Calculated with PET-OMat-S in UPET, the Debye temperature, Poisson's ratio and elastic constant C12 of 16 crystals of two elements are summarized in the following table.

```
crystal     structure  elastic Debye temperature (K)  Poisson's ratio  C12 (GPa)
PtRu3      Cu3Au type                          479.1            0.239      196.0
VPt8           I4/mmm                          259.1            0.365      164.4
TaGa3          I4/mmm                          354.6            0.262      121.0
VAu3       Cu3Au type                          115.5            0.452      116.2
Mn8N            Fm-3m                          534.8            0.213       90.7
Ga2Au    antifluorite                          173.8            0.396       75.1
CaO         rock salt                          638.5            0.227       59.9
LaFe5          P6/mmm                          323.1            0.292       56.8
TiGa12           Im-3                          170.6            0.408       49.9
CuCl      zinc blende                          194.4            0.409       48.3
YGa2           P6/mmm                          340.4            0.206       46.8
GdTl3      Cu3Au type                          151.2            0.293       35.8
In2Ni          P4/mmm                          240.0            0.319       34.8
Sn3P4          P6_3/m                          206.6            0.327       33.1
Mg3Sn      Cu3Au type                          269.9            0.311       31.8
Si11Sn          P-4m2                          523.6            0.227       28.3
```

At 638.5 K, the Debye temperature of CaO is the highest in the table. That of VAu3, 115.5 K, is the lowest. Crystals with a higher Poisson's ratio tend to have a lower Debye temperature. Exceptions do occur. VPt8 has a higher Poisson's ratio than GdTl3 (0.365 against 0.293), yet its Debye temperature is higher (259.1 K against 151.2 K).